**Volume per atom, static permittivity and electronic permittivity across a set of crystals of space group R3m**

The table below collects the volume per atom, static permittivity and electronic permittivity of 10 crystals of space group R3m, all of them calculated with PBEsol in the unnamed code.

| crystal | volume per atom (Å³) | static relative permittivity | electronic relative permittivity |
|---|---|---|---|
| CuCSN | 16.6 | 5.7 | 5.1 |
| MgZnO2 | 11.8 | 7.8 | 3.9 |
| MgZnS2 | 20.8 | 7.9 | 5.1 |
| LiAlO2 | 10.1 | 8.4 | 3.1 |
| MgAl2O4 | 9.5 | 8.8 | 3.2 |
| B4AsP3 | 12.0 | 9.6 | 9.5 |
| MgGa2O4 | 10.3 | 10.7 | 3.9 |
| Al4AsP3 | 21.0 | 10.8 | 8.6 |
| ZnAlGaO4 | 10.3 | 13.9 | 4.0 |
| ScZnGaO4 | 11.2 | 16.0 | 4.5 |

- Among these crystals the volume per atom is largest for Al4AsP3, at 21.0 Å³, and smallest for MgAl2O4, at 9.5 Å³.
- Comparing the electronic permittivity with the volume per atom, one finds that the two mostly rise together, a higher electronic permittivity going with a larger volume per atom in most of the table.
- A departure from this tendency is seen for B4AsP3 and MgZnS2. Of the two, B4AsP3 has the higher electronic permittivity, 9.5 compared with 5.1, whereas its volume per atom, 12.0 Å³, is smaller than the 20.8 Å³ of MgZnS2.
- Grouping the crystals shows a mean volume per atom of 10.5 Å³ for the 6 that contain oxygen, set against 17.6 Å³ for all the others.

It should be kept in mind that such calculations say nothing about whether every one of these crystals can be made. Some exist only on paper.